**Computed gap between filled and empty levels and maximum shift of a host atom of selected scandium interstitials**

Using r2SCAN as implemented in the unnamed plane-wave code, the gap between filled and empty levels and maximum shift of a host atom of 6 scandium interstitials were calculated. The results are shown below.

| crystal | crystal structure | defect | gap between filled and empty levels (eV) | max. shift of a host atom (Å) |
|---|---|---|---|---|
| Sc2GaInN4 | P3m1 | Sc interstitial, cell of 33 atoms | 0.00 | 1.795 |
| BaSc2Se4O12 | P-1 | Sc interstitial, cell of 39 atoms | 0.64 | 1.075 |
| ScAl2N3 | P6_3mc | Sc interstitial, cell of 49 atoms | 0.15 | 1.060 |
| ScInSi2O7 | C2 | Sc interstitial, cell of 34 atoms | 0.92 | 0.864 |
| Sc2O3 | Ia-3 | Sc interstitial, cell of 41 atoms | 0.00 | 0.624 |
| Sc2Se3 | R-3 | Sc interstitial, cell of 41 atoms | 0.00 | 0.216 |

For the crystals listed, the gap between filled and empty levels and the maximum shift of a host atom appear to be unrelated in any clear way. The 3 crystals that contain oxygen have a mean gap between filled and empty levels of 0.52 eV, and the others one of 0.05 eV.